Table of volume per atom and density for crystals that contain indium

For 14 crystals that contain indium, the volume per atom and density were calculated with MACE-MPA-0 in MACE 0.3.16. The results are listed in the table below. The mean atomic mass follows from the formula of each crystal and therefore does not depend on the calculations.

```json
[
  {"crystal": "Li2GaInO4 (P-6m2)", "mean atomic mass (u)": 32.8, "volume per atom (Å³)": 12.633, "density (g/cm³)": 4.31},
  {"crystal": "Sc6InSnC2 (Fm-3m)", "mean atomic mass (u)": 52.7, "volume per atom (Å³)": 18.582, "density (g/cm³)": 4.71},
  {"crystal": "AlIn2As3 (Cm)", "mean atomic mass (u)": 80.2, "volume per atom (Å³)": 27.365, "density (g/cm³)": 4.87},
  {"crystal": "MgGaIn2 (F222)", "mean atomic mass (u)": 80.9, "volume per atom (Å³)": 23.341, "density (g/cm³)": 5.76},
  {"crystal": "In4Sb3N (P-4m2)", "mean atomic mass (u)": 104.8, "volume per atom (Å³)": 29.767, "density (g/cm³)": 5.85},
  {"crystal": "VInO3 (R32)", "mean atomic mass (u)": 42.8, "volume per atom (Å³)": 11.850, "density (g/cm³)": 5.99},
  {"crystal": "Sc3In2N5 (Immm)", "mean atomic mass (u)": 43.5, "volume per atom (Å³)": 12.039, "density (g/cm³)": 5.99},
  {"crystal": "VInSnC (P3m1)", "mean atomic mass (u)": 74.1, "volume per atom (Å³)": 19.721, "density (g/cm³)": 6.24},
  {"crystal": "Ti2InN (P6_3/mmc)", "mean atomic mass (u)": 56.1, "volume per atom (Å³)": 14.608, "density (g/cm³)": 6.38},
  {"crystal": "ZnIn2GeO6 (P4/mmm)", "mean atomic mass (u)": 46.4, "volume per atom (Å³)": 11.351, "density (g/cm³)": 6.78},
  {"crystal": "InSn2 (P2_1)", "mean atomic mass (u)": 117.4, "volume per atom (Å³)": 28.140, "density (g/cm³)": 6.93},
  {"crystal": "Nb15In (Pm-3m)", "mean atomic mass (u)": 94.3, "volume per atom (Å³)": 18.404, "density (g/cm³)": 8.51},
  {"crystal": "InPd2Sb (Pmma)", "mean atomic mass (u)": 112.4, "volume per atom (Å³)": 20.917, "density (g/cm³)": 8.92},
  {"crystal": "InAg2 (Cm)", "mean atomic mass (u)": 110.2, "volume per atom (Å³)": 19.721, "density (g/cm³)": 9.28}
]
```

There is a general tendency for the mean atomic mass to be higher where the volume per atom is larger. Compare AlIn2As3 (volume per atom 27.365 Å³, mean atomic mass 80.2 u) with InAg2 (volume per atom 19.721 Å³, mean atomic mass 110.2 u). The volume per atom is larger for AlIn2As3, but the mean atomic mass is lower, contrary to the tendency. The tendency is also broken by Li2GaInO4 and ZnIn2GeO6. Although the volume per atom of Li2GaInO4 is larger, at 12.633 Å³ against 11.351 Å³, its mean atomic mass of 32.8 u is lower than the 46.4 u of ZnIn2GeO6. No crystal in the table exceeds the volume per atom of In4Sb3N, which is 29.767 Å³, and none falls below that of ZnIn2GeO6, which is 11.351 Å³. Among the 3 crystals that contain oxygen, the volume per atom averages 11.945 Å³, and among the others it averages 21.146 Å³.

Such calculations leave open whether all these crystals can be made. Several of them exist only on paper.